### Point defects in crystals that contain sodium compared by gap between filled and empty levels and distance to the site's neighbours

For 9 point defects in crystals that contain sodium, the gap between filled and empty levels and distance to the site's neighbours were calculated with the unnamed plane-wave code at the r2SCAN level and are given in the table.

\begin{tabular}{lrrrr}
\hline
crystal & crystal structure & defect & gap between filled and empty levels (eV) & mean distance to neighbours (Å) \\
\hline
NaSnP & P6\_3mc & Al-doped, cell of 24 atoms & 0.00 & 2.3936 \\
KNaSe & half-Heusler & Sb-doped, cell of 24 atoms & 0.00 & 3.3187 \\
Na2Cu4S3 & C2/m & 8.33\% As & 0.00 & 2.3389 \\
NaCdSb & Pnma & In-doped, cell of 24 atoms & 0.00 & 2.9441 \\
NaLi4F5 & I4/mmm & Cd-doped, cell of 50 atoms & 0.62 & 2.3667 \\
Na2NiO2 & Immm & Au-doped, cell of 35 atoms & 0.90 & 2.1536 \\
NaCrSe2 & R-3m & Te-doped, cell of 28 atoms & 1.00 & 2.7134 \\
KNaLi6Pb2O8 & P1 & Ag-doped, cell of 36 atoms & 1.34 & 2.2832 \\
K2Na3Br5 & I4/mmm & Cs-doped, cell of 50 atoms & 4.75 & 3.3984 \\
\hline
\end{tabular}

The 3 crystals that contain potassium have a mean gap between filled and empty levels of 2.03 eV. For the others, the mean is 0.42 eV. Comparing the gap between filled and empty levels with the distance to the site's neighbours for these crystals gives no clear relation.